Calculations with PET-OMat-S in UPET 0.3.1 were carried out for 11 crystals with the rock-salt structure, and the resulting formation energy and lattice parameter a are tabulated below.

| crystal | formation energy (eV/atom) | a (Å) |
|---|---|---|
| CrN | -0.4440 | 4.128 |
| DyBi | -0.8376 | 4.477 |
| NiS | -0.1992 | 4.726 |
| PtS | 0.0643 | 5.057 |
| TiSi | -0.4403 | 5.093 |
| MgSe | -1.2335 | 5.507 |
| PtTe | -0.1757 | 5.580 |
| SnP | 0.0012 | 5.598 |
| SiSb | 0.3033 | 5.637 |
| InSe | -0.4363 | 5.929 |
| HoSb | -1.1048 | 6.177 |

No clear relation between the formation energy and the lattice parameter a can be seen in this table. With formation energy values of -0.4440 eV/atom and -0.4363 eV/atom, CrN and InSe are nearly matched, but the lattice parameter a of CrN (4.128 Å) differs clearly from that of InSe (5.929 Å).